### Computed Poisson's ratio, Debye temperature and longitudinal speed of sound for crystals that contain molybdenum

Listed below are 11 crystals that contain molybdenum together with their Poisson's ratio, Debye temperature and longitudinal speed of sound. These values were obtained from calculations with PET-OMAD-S performed in UPET. The column for the mean atomic mass was determined by the formula of each compound, not by the calculations.

| crystal | structure | Poisson's ratio | mean atomic mass (u) | elastic Debye temperature (K) | longitudinal speed of sound (km/s) |
|---|---|---|---|---|---|
| Zn3MoN4 | P2_1 | 0.320 | 43.51 | 420.6 | 5.66 |
| WMo2O9 | Cmmm | 0.243 | 43.31 | 626.9 | 8.02 |
| Nb2Ru3MoSi3 | Amm2 | 0.302 | 74.36 | 484.2 | 6.62 |
| Zr2MoN3 | P-3m1 | 0.364 | 53.40 | 474.9 | 6.82 |
| WMoN2 | P3m1 | 0.275 | 76.95 | 590.9 | 6.88 |
| HfNb2Mo3N6 | P-6m2 | 0.292 | 61.35 | 588.8 | 7.11 |
| WMo | P4/mmm | 0.330 | 139.90 | 356.4 | 5.29 |
| Ti2WMoCN | Pmm2 | 0.311 | 66.92 | 455.1 | 6.01 |
| WMoO6 | R-3m | 0.275 | 46.97 | 633.2 | 8.20 |
| TaMoN | P3m1 | 0.335 | 96.97 | 405.9 | 5.67 |
| Ag2Mo3 | C2/m | 0.392 | 100.72 | 288.7 | 5.08 |

Of the crystals in the table, Ag2Mo3 had the highest Poisson's ratio, at 0.392, and WMo2O9 the lowest, at 0.243. In most cases, a higher Debye temperature was accompanied by a lower Poisson's ratio. An exception to this tendency was Zr2MoN3: its Debye temperature was higher than that of Zn3MoN4 (474.9 K against 420.6 K), yet its Poisson's ratio was higher (0.364 against 0.320). Separating the 5 crystals that contain tungsten from the others gave a mean Poisson's ratio of 0.287 for the former and 0.334 for the latter.